### Elastic constant C44 and Young's modulus of crystals that contain arsenic

Each row is one of 17 crystals that contain arsenic, and the columns give its elastic constant C44 and Young's modulus as calculated with PBEsol using VASP.

| crystal | structure | C44 (GPa) | Young's modulus (GPa) |
|---|---|---|---|
| NbAs2 | I4/mmm | 84.8 | 245.7 |
| MoSiAs | P4/nmm | 94.5 | 230.1 |
| TaRuAs | half-Heusler | 83.4 | 190.9 |
| AgAsN2 | I-42d | 50.1 | 119.3 |
| Al5AsP4 | I-4 | 57.9 | 113.3 |
| Li2CuAs | P6_3/mmc | 27.1 | 99.5 |
| Al4GaSb2As3 | I-4m2 | 44.1 | 88.3 |
| Al2InAs3 | P3m1 | 30.0 | 87.8 |
| Al2Ga4Sb3As3 | P3m1 | 30.5 | 85.3 |
| Al4As2PN | R3m | 34.4 | 83.0 |
| Mg3AsP | P-3m1 | 30.3 | 72.0 |
| BiAs | R3m | 25.1 | 68.6 |
| In4SbAs2P | P-42m | 32.6 | 64.5 |
| In5SbAs4 | I-4m2 | 31.9 | 63.5 |
| Na2SnAs2S6 | P-3 | 11.5 | 44.2 |
| RbPb2AsBr2 | P-6m2 | 19.1 | 35.0 |
| BaPb2As2 | P-3m1 | 18.4 | 20.7 |

There is a clear tendency in the table. Crystals whose elastic constant C44 is higher usually have a Young's modulus that is higher. Li2CuAs and In4SbAs2P break the rule: In4SbAs2P has a higher elastic constant C44 (32.6 GPa against 27.1 GPa) and still a lower Young's modulus (64.5 GPa against 99.5 GPa).